Mean nearest-neighbour distance and band gap of crystals that contain scandium

This table gives calculated mean nearest-neighbour distance and band gap of 9 crystals that contain scandium. The calculations were done with PBEsol in Quantum ESPRESSO. The mean atomic mass is not a calculated result. It follows from the chemical formula.

| crystal | structure | mean nearest-neighbour distance (Å) | mean atomic mass (u) | band gap (eV) |
|---|---|---|---|---|
| NaScSn | half-Heusler | 2.896 | 62.22 | 0.0 |
| ScCu2 | I4/mmm | 2.636 | 57.35 | 0.0 |
| MgScS2I | I-4m2 | 2.547 | 52.06 | 2.0 |
| YSc2In2N5 | I4mm | 2.255 | 47.85 | 0.5 |
| LaScO3 | R-3c | 2.133 | 46.37 | 4.1 |
| Sr2ScNbO6 | I4/mmm | 2.143 | 40.91 | 2.7 |
| YScAlN3 | Cmmm | 2.101 | 33.81 | 0.2 |
| ScGaO3 | Pnma | 1.983 | 32.54 | 4.4 |
| ScAl2BN4 | P-42m | 1.767 | 20.72 | 2.2 |

NaScSn and ScAl2BN4 mark the two ends of the range in mean nearest-neighbour distance, with 2.896 Å and 1.767 Å. Crystals with larger mean nearest-neighbour distances mostly have higher mean atomic masses as well. The trend does not always hold. Sr2ScNbO6 has a larger mean nearest-neighbour distance than LaScO3 (2.143 Å against 2.133 Å), yet its mean atomic mass is lower: 40.91 u compared with 46.37 u.